## Calculated Debye temperature, bulk modulus and volume per atom for crystals that contain cobalt

Below are Debye temperature, bulk modulus and volume per atom of 14 crystals that contain cobalt. They come from EAM calculations run in LAMMPS.

| crystal | structure | elastic Debye temperature (K) | bulk modulus (GPa) | volume per atom (Å³) |
|---|---|---|---|---|
| Fe3Co2Pt7 | P-4m2 | 282 | 242.0 | 13.226 |
| CoAg | WC type | 300 | 143.2 | 14.279 |
| Al2CoPd6 | Cm | 306 | 155.0 | 14.749 |
| FeCoPd | I4mm | 310 | 165.3 | 12.620 |
| CoNiPd2 | P-6m2 | 311 | 163.6 | 13.230 |
| CoPd5 | C2/m | 311 | 203.5 | 14.211 |
| Co3Ag2 | R-3m | 318 | 145.5 | 13.689 |
| CoNiCuPd | Pmm2 | 321 | 144.3 | 12.351 |
| CoNi3Pd4 | R3m | 322 | 164.5 | 13.184 |
| FeCoNiPd | Pmmm | 342 | 155.3 | 12.312 |
| Fe2CoNi | R3m | 346 | 139.5 | 11.328 |
| FeCo7 | Pmm2 | 395 | 181.3 | 11.155 |
| Co2Ni3Cu3 | P4mm | 404 | 148.6 | 11.320 |
| Co3Ni2Cu3 | P2/m | 413 | 159.2 | 11.309 |

The Debye temperature ranges from 282 K for Fe3Co2Pt7 to 413 K for Co3Ni2Cu3. Sorting by the Debye temperature roughly sorts the crystals by the volume per atom in reverse. CoPd5 and Fe3Co2Pt7 go against the tendency. The Debye temperature is higher for CoPd5, at 311 K against 282 K. Its volume per atom is still larger, at 14.211 Å³ against 13.226 Å³. Co3Ag2 and FeCoPd are another exception. Co3Ag2 has the higher Debye temperature, at 318 K against 310 K. Yet its volume per atom is larger, at 13.689 Å³ against 12.620 Å³. For the 3 crystals that contain copper, the mean Debye temperature is 379 K. For the rest it is 322 K.